# Calculated effective electron mass, effective hole mass and band gap for crystals that contain indium

The values in this table were calculated, not taken from elsewhere: effective electron mass, effective hole mass and band gap for 6 crystals that contain indium, from r2SCAN+rVV10 runs in VASP. I used structures that had been relaxed beforehand with PBEsol. I took the mean atomic mass directly from the formula, as it did not come out of the calculations.

```
crystal           mean atomic mass (u)  electron mass (mₑ)  hole mass (mₑ)  band gap (eV)
ScInSi2O7 (C2/m)                  29.8                 0.5            2.80          4.228
RbInH4 (I-4m2)                    34.1                 0.4            0.85          3.846
GaInB2N4 (P3m1)                   32.8                 0.3            0.59          0.834
ZnAlInO4 (R3m)                    38.7                 0.3            1.72          2.356
YAl2InN4 (P-42m)                  39.2                 0.2            1.31          1.757
GaInCdTe4 (I-4)                  115.3                 0.1            0.22          1.395
```

The effective hole mass ranged from 0.22 mₑ for GaInCdTe4 up to 2.80 mₑ for ScInSi2O7. Crystals with a larger band gap mostly had a larger effective hole mass as well. One exception was RbInH4: its band gap was larger than that of ZnAlInO4 (3.846 eV against 2.356 eV), yet its effective hole mass was smaller (0.85 mₑ against 1.72 mₑ).